### Crystals that contain tin: formation energy, density and volume per atom

The table below lists the formation energy, density and volume per atom of 17 crystals that contain tin, as calculated with rVV10 in the unnamed plane-wave code. The mean atomic mass is included for reference. It is derived from the composition, not calculated.

| crystal | structure | formation energy (eV/atom) | density (g/cm³) | mean atomic mass (u) | volume per atom (Å³) |
|---|---|---|---|---|---|
| MoSnS4 | P-6m2 | -0.49 | 4.58 | 57.15 | 20.731 |
| NbSn3S8 | P-3m1 | -0.61 | 4.21 | 58.79 | 23.199 |
| NbSiSnC | P3m1 | 0.54 | 6.06 | 62.93 | 17.247 |
| GeSnSb4S8 | C2/m | -0.40 | 4.49 | 66.78 | 24.703 |
| SiSn3C2 | P3m1 | 0.43 | 5.71 | 68.04 | 19.791 |
| MoSnSe2S2 | P3m1 | -0.35 | 5.42 | 72.79 | 22.281 |
| ZnSnSeS | Pmc2_1 | -0.51 | 4.46 | 73.78 | 27.494 |
| SnSeS | P2/m | -0.39 | 5.02 | 76.58 | 25.343 |
| Pt2WSnS8 | Cm | -0.45 | 6.29 | 79.10 | 20.889 |
| NiCuAgSn | Pmmm | 0.06 | 9.17 | 87.20 | 15.793 |
| Pt3SnSe4S4 | P2/m | -0.38 | 7.34 | 95.67 | 21.647 |
| CdSnSe2 | P-6m2 | -0.28 | 4.67 | 97.27 | 34.602 |
| CdSn5Se6 | Cmm2 | -0.33 | 5.65 | 98.32 | 28.882 |
| GeSnTe3 | P2_1/c | -0.10 | 5.50 | 114.83 | 34.659 |
| TaSnPbC | R3m | 0.29 | 9.17 | 129.72 | 23.502 |
| Re2Sn2Te7Se | P3m1 | 0.16 | 7.58 | 131.83 | 28.883 |
| WSnTe4 | P3m1 | 0.16 | 7.43 | 135.49 | 30.295 |

Among the crystals listed, NbSiSnC has the highest formation energy, at 0.54 eV/atom, and NbSn3S8 the lowest, at -0.61 eV/atom. For most pairs of crystals in the table, the one with the higher density also has the higher formation energy. One departure from this pattern concerns Pt2WSnS8 and CdSnSe2. The density of Pt2WSnS8 is higher (6.29 g/cm³ against 4.67 g/cm³), while its formation energy is lower (-0.45 eV/atom against -0.28 eV/atom).